The table lists 12 films with (001) faces together with their minimum direct gap and ionisation energy, as calculated with HSE06 in Quantum ESPRESSO 7.5. For the geometry, we relied on structures relaxed earlier with PBEsol.

```json
[
  {"crystal": "CsCl(001)", "crystal structure": "rock salt", "film": "10.3 Å", "minimum direct gap (eV)": 5.848, "ionisation energy (eV)": 6.67},
  {"crystal": "CsBr(001)", "crystal structure": "rock salt", "film": "7.2 Å", "minimum direct gap (eV)": 5.311, "ionisation energy (eV)": 6.39},
  {"crystal": "SrH2(001)", "crystal structure": "–", "film": "14 Å, H at the surface", "minimum direct gap (eV)": 3.844, "ionisation energy (eV)": 4.81},
  {"crystal": "CaS(001)", "crystal structure": "rock salt", "film": "5.6 Å", "minimum direct gap (eV)": 3.790, "ionisation energy (eV)": 5.53},
  {"crystal": "Hf2Ti3O10(001)", "crystal structure": "–", "film": "7 Å, Hf at the surface", "minimum direct gap (eV)": 3.721, "ionisation energy (eV)": 5.50},
  {"crystal": "Cu2S(001)", "crystal structure": "–", "film": "8 Å, Cu at the surface", "minimum direct gap (eV)": 2.513, "ionisation energy (eV)": 5.24},
  {"crystal": "Ti3S2O4(001)", "crystal structure": "–", "film": "7 Å, S at the surface", "minimum direct gap (eV)": 2.029, "ionisation energy (eV)": 7.55},
  {"crystal": "Si(001)", "crystal structure": "diamond", "film": "9.5 Å, H-capped", "minimum direct gap (eV)": 1.987, "ionisation energy (eV)": 5.55},
  {"crystal": "Cu4Au2S3(001)", "crystal structure": "–", "film": "8 Å, Au at the surface", "minimum direct gap (eV)": 1.944, "ionisation energy (eV)": 5.12},
  {"crystal": "Cu4Ag2S3(001)", "crystal structure": "–", "film": "8 Å, Ag at the surface", "minimum direct gap (eV)": 1.629, "ionisation energy (eV)": 4.24},
  {"crystal": "LuN(001)", "crystal structure": "rock salt", "film": "14.1 Å", "minimum direct gap (eV)": 1.084, "ionisation energy (eV)": 3.81},
  {"crystal": "NaSi2(001)", "crystal structure": "P4_132", "film": "6.4 Å", "minimum direct gap (eV)": 0.597, "ionisation energy (eV)": 4.37}
]
```

The minimum direct gap ranges from 0.597 eV for NaSi2(001) up to 5.848 eV for CsCl(001). Where the minimum direct gap is larger, the ionisation energy is usually higher too. A case that breaks the pattern is SrH2(001) next to Si(001). Its minimum direct gap is larger, 3.844 eV compared with 1.987 eV, and still its ionisation energy is lower, 4.81 eV compared with 5.55 eV.